Given below are band gaps of 9 crystals of space group P1, as calculated with PBE using Quantum ESPRESSO. Mean atomic masses are taken from the formulas, not from the calculations.

```
crystal         band gap (eV)  mean atomic mass (u)
TaNbAl2N4O2               2.9                 41.58
AlGa2InSb4                0.0                 96.04
Al5GaIn6As2P10            1.1                 56.38
Al5GaSb2As4               0.8                 62.32
Sc2AlIn3N6                1.7                 45.45
Si8GeSnC10                1.3                 26.81
Ga2In2SbN3                0.0                 66.61
AlIn5WO12                 2.1                 51.42
MgZnGeSnN4                1.2                 42.13
```

Where the band gap is larger, the mean atomic mass is usually lower. Compare AlIn5WO12 (band gap 2.1 eV, mean atomic mass 51.42 u) with Si8GeSnC10 (band gap 1.3 eV, mean atomic mass 26.81 u). AlIn5WO12 has the larger band gap, yet the higher mean atomic mass. The 3 crystals that contain antimony have a mean band gap of 0.3 eV, the others a mean of 1.7 eV.